We calculated densities of states near the Fermi level for 14 crystals that contain tin. The method was LDA, and the program was SIESTA 5.4.2. Before these calculations, the structures had been relaxed with PBE+D3(BJ). The formula of each crystal fixes its mean atomic mass. The calculations play no part in it.

| crystal | structure | mean atomic mass (u) | DOS within 0.2 eV of the Fermi level (states/eV per atom) |
|---|---|---|---|
| TaSnTe4 | P2/m | 135 | 0.433 |
| ReWSnSe6 | Cm | 107 | 0.341 |
| MoSnTe2Se2 | P3m1 | 105 | 0.325 |
| HfSnSe4 | P2/m | 102 | 0.248 |
| TiWSnSe6 | Cm | 92 | 0.424 |
| Sn2TeSeS2 | P3m1 | 85 | 0.238 |
| TiNbSnSe6 | Cm | 81 | 0.348 |
| NbSnSe2S2 | P-6m2 | 72 | 0.509 |
| HfSnS4 | C2/m | 71 | 0.112 |
| NbSn2Se2S4 | Cm | 69 | 0.226 |
| ZrTaSnS6 | Cm | 65 | 0.246 |
| CuSnO2 | Imma | 54 | 0.525 |
| VSnS4 | P2/m | 50 | 0.474 |
| SnC3 | Pmm2 | 39 | 0.134 |

The mean atomic mass and the density of states near the Fermi level show no clear relation in this table. Of all entries, CuSnO2 has the highest density of states near the Fermi level (0.525 states/eV per atom). HfSnS4 has the lowest (0.112 states/eV per atom).